### Mean nearest-neighbour distance and density for a set of crystals of space group Pm

We calculate the mean nearest-neighbour distance and density of 9 crystals of space group Pm. We use PBE and run the calculations in GPAW 26.7.0. The table below shows the results. Mean atomic mass is a property of the formula. It is not an output of the calculations.

```
crystal,mean nearest-neighbour distance (Å),mean atomic mass (u),density (g/cm³)
Si6SnC,2.1772,37.4,3.3
AlGaIn2P4,2.4368,56.3,4.0
MgZn3Se2S2,2.4115,55.3,4.1
Mg3In3Si2,2.7722,59.2,4.3
AlGaSbAs,2.5598,73.3,4.5
Co2Ni2Si3Ge,2.2966,49.0,6.6
ReMo3Sb2S4,2.4516,84.6,7.3
In2CuAg3Sn2,2.8106,106.8,8.3
Ni3PtSi2Pb2,2.4253,105.2,10.6
```

Si6SnC shows the smallest mean nearest-neighbour distance, 2.1772 Å. In2CuAg3Sn2 shows the largest, 2.8106 Å. The table shows a trend. The mean atomic mass is usually higher in crystals whose mean nearest-neighbour distance is larger. An exception is Mg3In3Si2 against Ni3PtSi2Pb2: Mg3In3Si2 has the larger mean nearest-neighbour distance of the two (2.7722 Å against 2.4253 Å), yet its mean atomic mass of 59.2 u is lower than that of Ni3PtSi2Pb2 (105.2 u). AlGaIn2P4 and ReMo3Sb2S4 match closely in mean nearest-neighbour distance, at 2.4368 Å and 2.4516 Å. In mean atomic mass they differ clearly, with 56.3 u and 84.6 u.